## Surface energy and mean nearest-neighbour distance of films with (100) faces

This covers 16 films with (100) faces. For each one the table gives surface energy and mean nearest-neighbour distance, calculated with SevenNet-0 in SevenNet.

| crystal | crystal structure | film | surface energy (J/m²) | mean nearest-neighbour distance (Å) |
|---|---|---|---|---|
| Sn4PbTe4Se(100) | I4/mmm | 8.8 Å | 0.175 | 2.97 |
| Cd2TeSe(100) | Pmn2_1 | 6.7 Å | 0.212 | 2.68 |
| La2Sb(100) | I4/mmm | 9.1 Å | 0.515 | 3.27 |
| TiO2(100) | I4_1/amd | 5.7 Å | 0.577 | 1.86 |
| VO2(100) | rutile | 9.2 Å | 0.638 | 1.83 |
| FeNiSiGe(100) | P2_1 | 4.5 Å | 0.831 | 2.35 |
| Si3GeC2(100) | C2 | 15.2 Å | 0.899 | 1.95 |
| HfO2(100) | P4_2/nmc | 10.7 Å | 0.979 | 2.04 |
| Ti2Si3Ge(100) | C2 | 8.5 Å | 1.130 | 2.57 |
| HfNiSi2(100) | Pmn2_1 | 7.7 Å | 1.181 | 2.44 |
| TiSiGe(100) | Fdd2 | 6.2 Å | 1.327 | 2.54 |
| HfNi2Si2(100) | I4/mmm | 7.5 Å | 1.714 | 2.37 |
| Ti3Nb(100) | I4/mmm | 6.0 Å | 1.809 | 2.81 |
| W2MoSi6(100) | C2/m | 5.9 Å | 1.832 | 2.53 |
| Hf4CN(100) | Cmmm | 11.4 Å | 1.901 | 2.23 |
| Co3Pd(100) | Imm2 | 7.7 Å | 2.044 | 2.41 |

Sn4PbTe4Se(100) has the lowest surface energy here, 0.175 J/m². At the other end is Co3Pd(100), with 2.044 J/m². There is no clear trend between surface energy and mean nearest-neighbour distance in these crystals.